Films with (10-10) faces and their minimum direct gap, electron affinity and ionisation energy

Quantum ESPRESSO 7.5 was used with PBE+D3(BJ) for all entries. The table holds minimum direct gap, electron affinity and ionisation energy. It covers 6 films with (10-10) faces. A separate method was used for the structures. They were relaxed with PBE first.

| crystal | crystal structure | film | minimum direct gap (eV) | electron affinity (eV) | ionisation energy (eV) |
|---|---|---|---|---|---|
| Zn3TeSe2(10-10) | – | 10 Å, Te at the surface | 1.09 | 3.84 | 4.926 |
| Zn3Se2O(10-10) | – | 10 Å, O at the surface | 0.92 | 4.56 | 5.483 |
| ZnSe(10-10) | wurtzite | 14.0 Å | 1.54 | 4.14 | 5.676 |
| Mg3Te2S(10-10) | – | 12 Å, S at the surface | 2.36 | 3.38 | 5.681 |
| MgTe(10-10) | – | 12 Å, Te at the surface | 2.43 | 3.38 | 5.810 |
| Mg3Te2Se(10-10) | – | 12 Å, Se at the surface | 2.43 | 3.47 | 5.824 |

The ionisation energy of ZnSe(10-10) is 5.676 eV. The ionisation energy of Mg3Te2S(10-10) is 5.681 eV, nearly the same. The minimum direct gap is 1.54 eV for ZnSe(10-10) and 2.36 eV for Mg3Te2S(10-10). A higher ionisation energy mostly goes with a larger minimum direct gap. The link is not strict. Not every pair fits. Zn3Se2O(10-10) has the higher ionisation energy, 5.483 eV compared with 4.926 eV for Zn3TeSe2(10-10). Its minimum direct gap, 0.92 eV, is smaller than the 1.09 eV of Zn3TeSe2(10-10). Split the table into two groups. The 3 crystals that contain zinc have a mean minimum direct gap of 1.18 eV. The rest average 2.41 eV.